Calculations with MACE-MPA-0 in MACE gave the bulk modulus, maximum zone-centre phonon frequency without LO shift, volume per atom and Young's modulus of 6 crystals of space group Imma. The table shows the results.

| crystal | bulk modulus (GPa) | max. phonon at Γ, no LO shift (cm⁻¹) | volume per atom (Å³) | Young's modulus (GPa) |
|---|---|---|---|---|
| TiMoN | 224 | 520 | 12.2 | 240 |
| MgCoGeO4 | 141 | 644 | 10.8 | 167 |
| MgSi2O4 | 98 | 755 | 10.9 | 108 |
| CrCu2O4 | 148 | 521 | 10.4 | 101 |
| TaNbSe5 | 48 | 243 | 28.3 | 59 |
| LaMnCu | 56 | 176 | 18.9 | 45 |

Crystals with a higher Young's modulus mostly have a higher bulk modulus as well. An exception is MgCoGeO4. Its Young's modulus of 167 GPa is higher than the 101 GPa of CrCu2O4. Its bulk modulus of 141 GPa is lower than the 148 GPa of CrCu2O4. The bulk modulus ranges from 48 GPa for TaNbSe5 to 224 GPa for TiMoN.